Density and volume per atom for a set of crystals of space group C2/m that contain chlorine: calculated values

Calculations with PET-OMat-S+D3(BJ) in UPET were carried out for 11 crystals of space group C2/m that contain chlorine. The table gives the resulting density and volume per atom. The mean atomic mass requires no calculation of the crystal, as it is fixed by the chemical formula.

```
crystal,mean atomic mass (u),density (g/cm³),volume per atom (Å³)
MnH4Cl2O2,18.0,2.4,12.6
YCl3,48.8,2.7,30.0
Mg2ZnCl6,36.3,2.8,21.8
MgZnCl4,38.6,3.0,21.6
NbBiCl8,58.5,3.4,28.4
CuAsCl4,46.7,3.4,22.6
CuSbCl4,54.5,3.7,24.5
ZnCdCl4,53.3,3.8,23.2
BiCl3,78.8,4.2,31.3
CuBiCl4,69.1,4.6,25.2
Cd2HgCl6,70.9,4.6,25.5
```

The sequence CuAsCl4 3.4 g/cm³, CuSbCl4 3.7 g/cm³, CuBiCl4 4.6 g/cm³ replaces one element by the next heavier member of its group, and the density increases at every step. There is a general tendency for the mean atomic mass to be higher in crystals with a higher density.

The tendency does not hold for MgZnCl4 and YCl3: with 3.0 g/cm³ the density of MgZnCl4 is higher than the 2.7 g/cm³ of YCl3, while the mean atomic mass of MgZnCl4, 38.6 u, is lower than that of YCl3, 48.8 u. That YCl3 is less dense than MgZnCl4 while having heavier atoms is explained by the space these atoms take up. The volume per atom is 30.0 Å³, compared with 21.6 Å³ for MgZnCl4. Another exception is found for ZnCdCl4 and NbBiCl8. Although ZnCdCl4 has the higher density, at 3.8 g/cm³ against 3.4 g/cm³, its mean atomic mass of 53.3 u is lower than the 58.5 u obtained for NbBiCl8. Although the atoms of NbBiCl8 are heavier, it is the less dense of the two because they occupy more space, with a volume per atom of 28.4 Å³ against 23.2 Å³ for ZnCdCl4. The mean density is 4.1 g/cm³ for the 3 crystals that contain bismuth and 3.3 g/cm³ for all other crystals in the table.